**Effective electron mass and effective hole mass of crystals that contain thallium**

The table holds 10 crystals that contain thallium. It lists their effective electron mass and effective hole mass. VASP 6.6.1 was used to compute these with PBEsol.

```
crystal                electron mass (mₑ)  hole mass (mₑ)
ScTlSeS (P2_1/m)                     0.87             0.3
Rb3Ga4TlTe4Se4 (C222)                0.29             0.7
NaTlCl3 (Fm-3m)                      0.23             0.5
CsRbTlBiCl6 (F-43m)                  0.27             0.2
GaTlS2 (I4/mcm)                      0.31             0.6
InTl2I3 (Cmmm)                       0.27             0.3
LiTlI2 (P4/mmm)                      0.49             0.5
LiTlCl3 (Fm-3m)                      0.23             0.5
KMnTlF4 (I4mm)                       0.65             1.2
Tl2CO3 (P6_3/mcm)                    0.34             0.4
```

Among the crystals here, 3 contain chlorine. For these, the effective electron mass averages 0.24 mₑ. For all others it averages 0.46 mₑ. There is no clear trend of the effective hole mass with the effective electron mass in this table.